**Crystals of space group Pm: computed density and volume per atom**

Calculations with PBEsol in VASP 6.6.1 were carried out for 10 crystals of space group Pm, and the resulting density and volume per atom are collected in the table.

| crystal | density (g/cm³) | volume per atom (Å³) |
|---|---|---|
| La2LuAlO6 | 5.9 | 16.3 |
| AlGa3P2N2 | 4.5 | 15.0 |
| TiPtIr2Si4 | 10.4 | 14.8 |
| In2Ag3Au2Pd3 | 12.4 | 17.0 |
| Si12GeC3 | 2.9 | 16.1 |
| Zn2Hg2Te3Se | 6.9 | 29.8 |
| ZrTi3Si4 | 4.7 | 15.3 |
| Si8Ge3C | 3.5 | 17.9 |
| Be3CdO4 | 4.5 | 9.5 |
| Ti4NbRuC3N3 | 6.5 | 9.9 |

- No consistent tendency linking volume per atom to density can be made out from these data.
- In g/cm³, the density is 1.6605 times the mean atomic mass in u divided by the volume per atom in Å³.
- The largest volume per atom in the table is found for Zn2Hg2Te3Se (29.8 Å³), and the smallest volume per atom for Be3CdO4 (9.5 Å³).